This brief covers 8 point defects in crystals that contain tantalum. For each, it gives distance to the site's neighbours, maximum gap near the Fermi level and change in volume per atom. The values come from PBEsol calculations run in Quantum ESPRESSO.

```
crystal    crystal structure                     defect  mean distance to neighbours (Å)  max. gap near the Fermi level (eV)  change in volume (%)
Ba2TaBiO6                R-3  K-doped, cell of 30 atoms                           2.9873                                 2.6                  -1.5
ScTaPb2O6               Pmm2                   8.33% Cl                           2.7147                                 2.5                  11.4
TaNbO5                    Pm                      5% Cl                           2.4228                                 1.9                   0.7
Sr2TaAlO6              Fm-3m                    8.33% S                           2.3674                                 2.7                   8.5
TaAlO4                  Cmmm  W-doped, cell of 24 atoms                           1.9645                                 1.1                  -0.9
Ta2O5                   Cmmm                    12.5% W                           1.9496                                 1.5                  -0.6
Ta2NbVO10                 Pm                      10% N                           1.8631                                 1.1                   0.1
TaNbV2O10                 P4                      10% N                           1.7577                                 0.8                   0.6
```

The distance to the site's neighbours and the maximum gap near the Fermi level tend to rise together. Crystals with a larger distance to the site's neighbours mostly have a larger maximum gap near the Fermi level. The trend fails for ScTaPb2O6 with 8.33% Cl and Sr2TaAlO6 with 8.33% S. By distance to the site's neighbours, ScTaPb2O6 with 8.33% Cl is ahead: 2.7147 Å against 2.3674 Å. By maximum gap near the Fermi level, the result is smaller for ScTaPb2O6 with 8.33% Cl: 2.5 eV against 2.7 eV. The 3 crystals that contain niobium have a mean distance to the site's neighbours of 2.0145 Å. The others average 2.3967 Å.